### Calculated density of states near the Fermi level and distance to the site's neighbours of point defects in crystals that contain silicon

Calculated density of states near the Fermi level and distance to the site's neighbours are given for 9 point defects in crystals that contain silicon. The calculations used PBEsol and were run in GPAW 26.7.0.

| crystal | crystal structure | defect | DOS within 0.4 eV of the Fermi level (states/eV per atom) | mean distance to neighbours (Å) |
|---|---|---|---|---|
| Sr5Si2Se | P4/mmm | 5% La | 0.658 | 3.149 |
| HfTiSi2 | P2_1/m | 25% Sc, −0.8% biaxial strain in the (001) plane | 0.401 | 2.688 |
| PdIrSi2 | Pmn2_1 | 25% Zn | 0.281 | 2.641 |
| Si2GeSn | P3m1 | Pb-doped, cell of 36 atoms | 0.102 | 2.616 |
| CaAl2Si2 | P-3m1 | Ge-doped, cell of 30 atoms | 0.149 | 2.563 |
| HfCo2Si2 | I4/mmm | 25% In | 0.644 | 2.450 |
| Si3Ge2SnC2 | R3m | Bi-doped, cell of 32 atoms | 0.193 | 2.333 |
| NbWSiC | Pmm2 | 25% N | 0.415 | 2.186 |
| Ti2W2SiC3 | P-3m1 | 8.33% Nb | 0.409 | 2.164 |

No clear relation between the distance to the site's neighbours and the density of states near the Fermi level is apparent in this table. At the upper end of the density of states near the Fermi level range is Sr5Si2Se with 5% La with 0.658 states/eV per atom. At the lower end is Pb-doped Si2GeSn with 0.102 states/eV per atom.